Listed are 9 films with (110) faces with their surface energy, band gap and mean nearest-neighbour distance, as calculated with r2SCAN in VASP 6.6.1.

| crystal | crystal structure | film | surface energy (J/m²) | band gap (eV) | mean nearest-neighbour distance (Å) |
|---|---|---|---|---|---|
| LiLu2Pt(110) | Heusler | 4.8 Å | 1.114 | 0.0 | 2.80 |
| TaFeSb(110) | half-Heusler | 8.3 Å | 2.212 | 0.0 | 2.46 |
| LiGa2Ir(110) | Heusler | 8.5 Å | 1.074 | 0.0 | 2.55 |
| GaSb(110) | zinc blende | 8.8 Å | 0.558 | 0.8 | 2.64 |
| GaAs(110) | zinc blende | 10.1 Å | 0.726 | 1.1 | 2.44 |
| AlP(110) | zinc blende | 15.5 Å | 1.044 | 1.6 | 2.35 |
| Cd3SeS2(110) | Cmc2_1 | 18.8 Å | 0.380 | 1.8 | 2.54 |
| Ba2CaMoO6(110) | Fm-3m | 8.8 Å | 1.063 | 2.2 | 2.12 |
| Zn2CdS3(110) | Cmc2_1 | 11.7 Å | 0.470 | 2.6 | 2.33 |

In most cases the mean nearest-neighbour distance is smaller where the band gap is larger. The tendency does not hold for GaSb(110) and TaFeSb(110): the band gap of GaSb(110) is larger (0.8 eV against 0.0 eV), while its mean nearest-neighbour distance is larger (2.64 Å against 2.46 Å).